Minimum direct gaps of crystals of space group F-43m

The table lists minimum direct gaps for 7 crystals of space group F-43m, calculated with PBE in FLEUR MaX-R8.1. Geometry relaxation was done separately, with PBEsol. Unlike the other values, the mean atomic mass is not computed. It is derived from the formula.

| crystal | minimum direct gap (eV) | mean atomic mass (u) |
|---|---|---|
| TiSiO4 | 4.36 | 23.32 |
| Si4GePbN8 | 1.99 | 36.02 |
| InAlSb2 | 0.53 | 96.33 |
| HfSiO4 | 4.81 | 45.10 |
| Li2CuSb | 1.03 | 49.80 |
| ZrSiO4 | 4.91 | 30.55 |
| Hf5SiN8 | 1.14 | 73.76 |

Crystals with a larger minimum direct gap mostly have a lower mean atomic mass. One exception: HfSiO4, with minimum direct gap 4.81 eV, has a mean atomic mass of 45.10 u, while TiSiO4, with minimum direct gap 4.36 eV, has 23.32 u. So HfSiO4 has the larger minimum direct gap but its mean atomic mass is higher. With only one element changing down its group, the minimum direct gap does not move monotonically (TiSiO4 4.36 eV, ZrSiO4 4.91 eV, HfSiO4 4.81 eV).